## Heat capacity at 300 K, longitudinal speed of sound, elastic constant C13 and elastic constant C33 of crystals of space group P4/mmm: calculated values

For 11 crystals of space group P4/mmm, I calculated the heat capacity at 300 K, longitudinal speed of sound, elastic constant C13 and elastic constant C33 with PBEsol in VASP. The results are in the table below.

```
crystal,isobaric heat capacity at 300 K (J/(K·mol of atoms)),longitudinal speed of sound (km/s),C13 (GPa),C33 (GPa)
BaSrCl4,25.0,3.964,22.09,64.45
RbCu4S3,25.1,3.990,41.23,67.91
KCu4S3,25.1,4.135,42.50,69.41
CsRbF2,25.7,3.167,7.80,86.60
LuBi2IO4,21.9,3.824,36.66,87.53
AuPd,25.2,3.987,173.83,226.02
Hg2Ir,24.9,3.592,102.80,243.61
Al2NiRh,23.0,6.526,161.23,246.92
AgRu3,25.2,5.795,190.98,322.37
NbMo3,23.6,6.374,154.65,460.98
HfTa3C4,18.8,6.575,137.12,691.34
```

The elastic constant C33 and the elastic constant C13 tend to rise together: crystals with a higher elastic constant C33 mostly show a higher elastic constant C13. For HfTa3C4 and AuPd the tendency is reversed. The elastic constant C33 is 691.34 GPa for HfTa3C4 and 226.02 GPa for AuPd, while the elastic constant C13 is 137.12 GPa and 173.83 GPa, so that the elastic constant C13 of HfTa3C4 is lower despite its higher elastic constant C33. Of the crystals in the table, AgRu3 has the highest elastic constant C13, at 190.98 GPa, and CsRbF2 has the lowest elastic constant C13, at 7.80 GPa.